**Crystals that contain cobalt and their density of states near the Fermi level and maximum atomic spin moment**

The density of states near the Fermi level and maximum atomic spin moment given here for 9 crystals that contain cobalt are calculated values, obtained with r2SCAN in GPAW. Before the present calculations, all structures had been relaxed using PBE.

\begin{tabular}{lrrr}
\hline
crystal & structure & DOS within 0.2 eV of the Fermi level (states/eV per atom) & max. spin moment of an atom (μB) \\
\hline
MnCo2Ge & Heusler & 0.332 & 3.179 \\
AlCoAgIr & F-43m & 0.501 & 1.719 \\
ZrCo & CsCl type & 0.538 & 1.446 \\
ScCo4Si & P-6m2 & 0.661 & 1.813 \\
MnFeCo2 & Cmm2 & 0.685 & 2.952 \\
Co3Pd & P-6m2 & 0.799 & 2.011 \\
Co2NiCu & P-6m2 & 0.920 & 1.970 \\
CoPd & WC type & 0.950 & 2.170 \\
CoMoSi & half-Heusler & 1.021 & 0.502 \\
\hline
\end{tabular}

The highest density of states near the Fermi level in the table is found for CoMoSi (1.021 states/eV per atom), the lowest for MnCo2Ge (0.332 states/eV per atom). Within this set, the maximum atomic spin moment gives no clear indication of the density of states near the Fermi level.